Calculated formation energy, density and mean nearest-neighbour distance of crystals that contain tantalum

Below are 21 crystals that contain tantalum with their formation energy, density and mean nearest-neighbour distance. The values come from calculations with PBEsol, run in VASP 6.6.1. Unlike the other values, the mean atomic mass follows directly from the formula.

```
crystal              formation energy (eV/atom)  density (g/cm³)  mean nearest-neighbour distance (Å)  mean atomic mass (u)
TaNb2PO10 (P4mm)                          −2.44              4.0                                1.777                  39.8
TaAlO4 (I4_1/amd)                         −2.94              7.1                                1.781                  45.3
NaLiTa2O6 (Cmmm)                          −2.71              7.0                                2.068                  48.8
Ta2NbSbO10 (Cm)                           −2.49              6.3                                1.922                  52.6
TaAlN2 (P-6)                              −0.88              9.3                                2.051                  59.0
TiTaNbC3 (P-3m1)                          −0.77              9.3                                2.191                  59.6
TiTa2Nb3C6 (Pm)                           −0.72              9.7                                2.195                  63.4
YTaS4 (P-4m2)                             −1.16              5.4                                2.544                  66.3
Zr2TaN3 (I4/mmm)                          −1.66              9.9                                2.218                  67.6
Ta2Nb3C5 (Immm)                           −0.66             10.6                                2.219                  70.1
TiTaCo6 (P-6m2)                           −0.26             10.7                                2.439                  72.8
Li2TaNbSe6 (P4/m)                         −0.68              5.7                                2.591                  76.2
TaNb5As2P4 (Imm2)                         −0.96              7.9                                2.530                  76.6
TaSi2 (I4/mmm)                            −0.50              9.1                                2.667                  79.0
TaW2MoSi6Ge2 (I4mm)                       −0.40              9.5                                2.620                  79.9
ZrTa7C8 (I4/mmm)                          −0.70             13.5                                2.217                  90.9
TiTaNb2 (Heusler)                          0.03             10.0                                2.818                 103.7
TaNb3Rh12 (Im-3m)                         −0.57             12.4                                2.718                 105.9
Ta8Nb2C5 (C2/m)                           −0.64             13.7                                2.178                 112.9
Ta3Nb3Ga2 (Pmm2)                          −0.16             11.9                                2.611                 120.1
TiTa6 (R-3)                                0.03             15.4                                2.820                 161.9
```

In general, the higher the density, the higher the mean atomic mass. Not every pair fits. For TaAlN2 the density is 9.3 g/cm³, for Li2TaNbSe6 it is 5.7 g/cm³, so TaAlN2 has the higher density. Its mean atomic mass, 59.0 u, is still lower than that of Li2TaNbSe6, 76.2 u. The lower density of Li2TaNbSe6 comes from the room its atoms take. Its volume per atom is 22.3 Å³, against 10.5 Å³ for TaAlN2. This outweighs the heavier atoms of Li2TaNbSe6. Density is mean atomic mass divided by volume per atom. At 15.4 g/cm³, the density of TiTa6 is the highest here. The density of TaNb2PO10, 4.0 g/cm³, is the lowest.